This table gives the volume per atom and density of 10 crystals that contain zinc. The figures were calculated, using PBE within VASP 6.6.1. Unlike the other columns, the mean atomic mass is fixed by the formula and was not computed.

| crystal | volume per atom (Å³) | mean atomic mass (u) | density (g/cm³) |
|---|---|---|---|
| Zn2HgO3 (P3m1) | 14.1 | 63 | 7.4 |
| Cu2ZnSnSe4 (I-4) | 24.0 | 78 | 5.4 |
| ZnCd2TeSeS (Pmm2) | 28.4 | 88 | 5.2 |
| Zn4Te3S (P-43m) | 27.0 | 85 | 5.2 |
| ZnSn3O4 (P4/mmm) | 18.1 | 61 | 5.6 |
| ZnCu3 (P-6m2) | 12.6 | 64 | 8.5 |
| ZnPbTeS (Pmmn) | 26.4 | 108 | 6.8 |
| La2Zn17 (R-3m) | 16.9 | 73 | 7.2 |
| ZnS (P3_121) | 16.7 | 49 | 4.9 |
| ZnInTlO4 (R3m) | 14.2 | 64 | 7.5 |

- For the volume per atom, the extremes are ZnCd2TeSeS (28.4 Å³) and ZnCu3 (12.6 Å³), the former being the largest and the latter the smallest.
- There is a tendency, rather than a strict rule, for a larger volume per atom to accompany a higher mean atomic mass.
- The trend does not hold for ZnS and ZnCu3. Although the volume per atom of ZnS is larger (16.7 Å³ against 12.6 Å³), its mean atomic mass of 49 u is lower than the 64 u of ZnCu3.
- Of the crystals in the table, 3 contain tellurium. Their volume per atom averages 27.3 Å³, against 16.7 Å³ for the others.

Whether all of these crystals can be made is not something these calculations reveal, and some exist only on paper.